### Films with (010) faces: calculated surface energy and electron affinity

For 7 films with (010) faces I computed surface energy and electron affinity at the PBE level in Quantum ESPRESSO 7.5. The table gives the values.

| crystal | crystal structure | film | surface energy (J/m²) | electron affinity (eV) |
|---|---|---|---|---|
| CuTe2Br(010) | P2_1/c | 4.8 Å | 0.201 | 5.320 |
| RbKLa2Te4(010) | C2/m | 4.7 Å | 0.342 | 2.579 |
| Au2O3(010) | Fdd2 | 6.5 Å | 1.084 | 6.427 |
| ScAl2InO6(010) | P2_1/c | 5.1 Å | 0.815 | 3.912 |
| Al3Ga3Bi2SbAs3(010) | Cm | 19.2 Å | 0.376 | 3.978 |
| ScAlGaN3(010) | Imm2 | 6.6 Å | 0.930 | 2.620 |
| Mg2CdHgTe4(010) | Cm | 7.0 Å | 0.251 | 3.799 |

The highest surface energy in the table belongs to Au2O3(010) (1.084 J/m²), the lowest to CuTe2Br(010) (0.201 J/m²). No clear connection between the surface energy and the electron affinity shows up in these results. I separated the 3 crystals that contain tellurium from the rest. Their mean surface energy is 0.265 J/m², that of the rest 0.801 J/m².